Band gaps for a set of crystals that contain indium

Here are the band gaps I calculated for 8 crystals that contain indium, using PBE as implemented in GPAW. The mean atomic mass in the table is not a result of the calculations but follows directly from the formula.

| crystal | structure | mean atomic mass (u) | band gap (eV) |
|---|---|---|---|
| NbInGe2O6 | Amm2 | 44.9 | 2.4 |
| AlGaIn2AsP3 | Pmm2 | 61.8 | 0.8 |
| Al2Ga2InSbAs4 | Cm | 73.0 | 0.3 |
| SrIn2Pt | Cmcm | 128.1 | 0.0 |
| SrIn2P2 | P6_3/mmc | 75.8 | 0.2 |
| YAl4InN6 | Cm | 33.0 | 2.2 |
| InNiAuSn | P3m1 | 122.3 | 0.0 |
| GaIn2As2P | Imm2 | 80.0 | 0.0 |

The band gap tends to move opposite to the mean atomic mass, in the sense that crystals whose mean atomic mass is higher mostly have a smaller band gap. NbInGe2O6 and YAl4InN6 go against the trend. With a mean atomic mass of 44.9 u, NbInGe2O6 lies above YAl4InN6 at 33.0 u, while its band gap is larger, at 2.4 eV against 2.2 eV.